Layer spacing, energy above the bulk and mean nearest-neighbour distance of sheets that contain tin

Calculated layer spacing, energy above the bulk and mean nearest-neighbour distance of 7 sheets that contain tin are given below. Method: CHGNet 0.3.0+D3(BJ). Program: the chgnet package.

| crystal | form | layer spacing (Å) | energy above the bulk (J/m²) | mean nearest-neighbour distance (Å) |
|---|---|---|---|---|
| SnSe2 | 2 layers | 5.9982 | 0.4 | 2.73 |
| SnSeS | 2 layers | 5.8163 | 0.4 | 2.63 |
| SnS2 | 2 layers | 5.7862 | 0.4 | 2.58 |
| ZrSnS4 | 2 layers | 5.6902 | 0.4 | 2.56 |
| Zr2PtSnS8 | 2 layers | 5.5226 | 0.5 | 2.48 |
| SnO | 2 layers | 5.6553 | 0.3 | 2.15 |
| SnO2 | 3 layers | 4.5657 | 0.4 | 2.11 |

The table shows a tendency toward a larger mean nearest-neighbour distance in crystals with a larger layer spacing. SnO and Zr2PtSnS8 depart from this. The layer spacing of SnO is larger (5.6553 Å against 5.5226 Å), but its mean nearest-neighbour distance is smaller (2.15 Å against 2.48 Å).